### Density, band gap and mean nearest-neighbour distance for crystals that contain lead

Listed here are 17 crystals that contain lead with their density, band gap and mean nearest-neighbour distance. I obtained every value from r2SCAN calculations run in the unnamed code.

| crystal | structure | density (g/cm³) | band gap (eV) | mean nearest-neighbour distance (Å) |
|---|---|---|---|---|
| ZrHf3Pb8 | Cm | 12.57 | 0.0 | 3.0836 |
| ZrRuPb2O6 | Fm-3m | 8.80 | 0.0 | 2.1605 |
| Ge2Pb2C | Cm | 7.79 | 0.0 | 2.2973 |
| CuPbS2 | P4/mmm | 6.79 | 0.0 | 2.6671 |
| Ge2SnPb | Pmm2 | 6.46 | 0.0 | 2.6269 |
| In3Pb | Cmmm | 8.29 | 0.0 | 3.2908 |
| ZnPb | Pmma | 9.22 | 0.0 | 2.8056 |
| HgPbTeSe | P3m1 | 6.71 | 0.4 | 2.8088 |
| Cu2PbO2 | I4_1/amd | 8.11 | 0.9 | 1.9612 |
| Si7PbC8 | Pm | 4.64 | 1.2 | 1.8964 |
| Rb2PbO3 | Cmcm | 5.77 | 1.8 | 2.3263 |
| ZrSnPb2O6 | P4mm | 8.45 | 2.8 | 2.1364 |
| ZrHf2Pb3O9 | Cmmm | 9.44 | 2.9 | 2.1850 |
| ZrGePb2O6 | Amm2 | 8.14 | 3.1 | 1.9746 |
| NbInPb2O6 | Amm2 | 8.21 | 3.3 | 2.0333 |
| ScTaPb2O6 | Amm2 | 8.85 | 3.3 | 2.0378 |
| MgPb2TeO6 | Fm-3m | 8.64 | 3.4 | 2.1165 |

I find the largest value of density for ZrHf3Pb8, 12.57 g/cm³, and the smallest for Si7PbC8, 4.64 g/cm³. The density and the mean nearest-neighbour distance do not follow each other in any clear way here. In3Pb and NbInPb2O6 have nearly the same density (8.29 g/cm³ and 8.21 g/cm³) but clearly different mean nearest-neighbour distance (3.2908 Å and 2.0333 Å). These results say nothing about whether each crystal can actually be made. Some of them exist only on paper.